## Calculated densities of crystals of space group P2/m

Below are 13 crystals of space group P2/m. Their densities were calculated using PET-MAD-S 1.6 as implemented in UPET. Unlike the other columns, the mean atomic mass comes straight from the formula rather than from the calculations.

| crystal | mean atomic mass (u) | density (g/cm³) |
|---|---|---|
| InCdS2Cl | 65.36 | 4.52 |
| CrWMoO9 | 39.65 | 4.65 |
| KSc2AgSe4 | 69.10 | 4.73 |
| NaLaCd4P4 | 73.54 | 5.30 |
| Ti2SiGe | 49.11 | 5.37 |
| Na2LiBi3S6 | 72.68 | 5.40 |
| SrZn2N2 | 49.28 | 5.52 |
| SiGe2SnO8 | 35.00 | 6.06 |
| Ga5InN6 | 45.62 | 7.63 |
| AlCu2Ag3 | 79.61 | 8.87 |
| HfTiNb2N4 | 58.52 | 9.08 |
| HfTiMo2N4 | 59.29 | 9.43 |
| WMo3 | 117.92 | 12.34 |

The density ranges from 4.52 g/cm³ for InCdS2Cl to 12.34 g/cm³ for WMo3. Knowing the mean atomic mass of a crystal here says little about its density.